Elastic constant C11, lattice parameter a and formation energy of crystals of space group P3m1 that contain oxygen

The table below lists elastic constant C11, lattice parameter a and formation energy for 8 crystals of space group P3m1 that contain oxygen. All values were calculated with PBEsol in SIESTA.

| crystal | C11 (GPa) | a (Å) | formation energy (eV/atom) |
|---|---|---|---|
| LuYO3 | 261.4 | 3.605 | -3.669 |
| LaScO3 | 204.6 | 3.688 | -3.492 |
| MgZnO2 | 201.9 | 3.291 | -2.139 |
| MgZn2CdO4 | 178.4 | 3.315 | -1.773 |
| MgMnO2 | 163.8 | 3.332 | -2.069 |
| CuHgO2 | 124.5 | 3.226 | -0.455 |
| MgHgO2 | 120.0 | 3.373 | -1.639 |
| ZnCoSeO | 101.4 | 3.492 | -0.367 |

Formation energy and elastic constant C11 mostly move in opposite directions. Where the formation energy is higher, the elastic constant C11 is usually lower. Compare MgZn2CdO4 with MgMnO2. MgZn2CdO4 has the higher formation energy of the two, -1.773 eV/atom against -2.069 eV/atom. Its elastic constant C11 is still higher, 178.4 GPa against 163.8 GPa.